For this table we calculated the maximum zone-centre phonon frequency without LO shift and formation energy of 9 crystals that contain strontium, using r2SCAN as implemented in the unnamed plane-wave code. Unlike the other columns, the mean atomic mass is worked out from the formula alone.

```
crystal    structure  mean atomic mass (u)  max. phonon at Γ, no LO shift (cm⁻¹)  formation energy (eV/atom)
SrCuGe3         I4mm                    74                                 219.2                       -0.34
Sr6CSN2       P4/mmm                    60                                 475.7                       -0.49
SrVNiAs2       I-4m2                    69                                 316.8                       -0.85
SrAg2O2     I4_1/amd                    67                                 537.8                       -1.28
Sr2ScRuO6      Fm-3m                    42                                 830.7                       -2.76
Sr2Nb2O7        C2/m                    43                                 868.4                       -3.13
SrCaTi2O6      I-42m                    32                                 830.4                       -3.44
SrTiO3          P4mm                    37                                 551.0                       -3.46
Sr2ZrHfO6      Fm-3m                    54                                 867.3                       -3.58
```

There is a general trend in the table for the maximum zone-centre phonon frequency without LO shift to be lower where the formation energy is higher. The trend does not hold for Sr2ScRuO6 and SrTiO3. Sr2ScRuO6 has a higher formation energy than SrTiO3 (-2.76 eV/atom and -3.46 eV/atom). Its maximum zone-centre phonon frequency without LO shift of 830.7 cm⁻¹ is still higher than the 551.0 cm⁻¹ of SrTiO3.